# Volume per atom and minimum direct gap of crystals that contain boron, a worked exercise

Here 18 crystals that contain boron are set out with their volume per atom and minimum direct gap. None of these figures is measured: each was computed with rev-vdW-DF2 in VASP 6.6.1.

```
crystal,structure,volume per atom (Å³),minimum direct gap (eV)
B2O3,R-3c,10.0,5.00
AlB3N4,Pm,7.6,3.59
B2SeC,P3m1,11.0,3.32
ScB5N6,Cm,8.3,3.08
Al3B5N8,C2,8.8,2.99
AlGa2BN4,P-42m,9.7,2.86
AlB2N3,P-6m2,10.7,2.80
AlB7N8,Imm2,9.7,2.67
ScBN2,R3m,10.0,2.57
AlGaBN3,Cmcm,10.1,2.35
AlGa2B3N6,R3,11.4,2.23
B3PN2,R32,12.5,2.05
InBN2,P-62m,12.4,1.28
Al2B3PN4,Cm,11.1,1.23
Al3B3AsN5,Amm2,11.8,0.81
BAs,P3m1,18.3,0.68
B4AsN3,P-6m2,11.4,0.31
Ga3B3PN5,P-6m2,13.7,0.25
```

The largest volume per atom in the table belongs to BAs, at 18.3 Å³, and the smallest to AlB3N4, at 7.6 Å³. The volume per atom and the minimum direct gap broadly move in opposite directions: the crystals with a larger volume per atom are, for the most part, those with a smaller minimum direct gap. This does not hold for every pair. Although the volume per atom of B2SeC (11.0 Å³) is larger than that of AlB7N8 (9.7 Å³), the minimum direct gap of B2SeC is larger: 3.32 eV against 2.67 eV. If we group together the 3 crystals that contain arsenic, their volumes per atom average 13.8 Å³. The other crystals average 10.5 Å³. B2SeC and Al2B3PN4 have almost the same volume per atom, 11.0 Å³ and 11.1 Å³, but clearly different minimum direct gaps: 3.32 eV and 1.23 eV.